# Band gap and maximum atomic spin moment computed for crystals that contain chlorine

The band gap and maximum atomic spin moment given here for 8 crystals that contain chlorine are results of WC calculations carried out with GPAW. The crystal structures were relaxed with PBEsol before these calculations.

```
crystal     structure  band gap (eV)  max. spin moment of an atom (μB)
CsCoCl3          R-3m          0.000                              2.42
CsNiCl3          R-3m          0.458                              1.48
Na2ReCl6        Fm-3m          0.625                              2.13
K2ReCl6         Fm-3m          0.766                              2.13
CsMnCl3          R-3m          0.992                              4.32
LiMnCl3           R-3          2.049                              4.35
NaLiMn2Cl6         R3          2.113                              4.36
NaMnCl3           R-3          2.149                              4.36
```

The band gap mostly increases along with the maximum atomic spin moment. CsCoCl3 does not follow this tendency. Compared with Na2ReCl6, it has the larger maximum atomic spin moment (2.42 μB against 2.13 μB), but the smaller band gap (0.000 eV against 0.625 eV). A band gap of 2.149 eV is calculated for NaMnCl3, the largest value in the table. The smallest, 0.000 eV, belongs to CsCoCl3.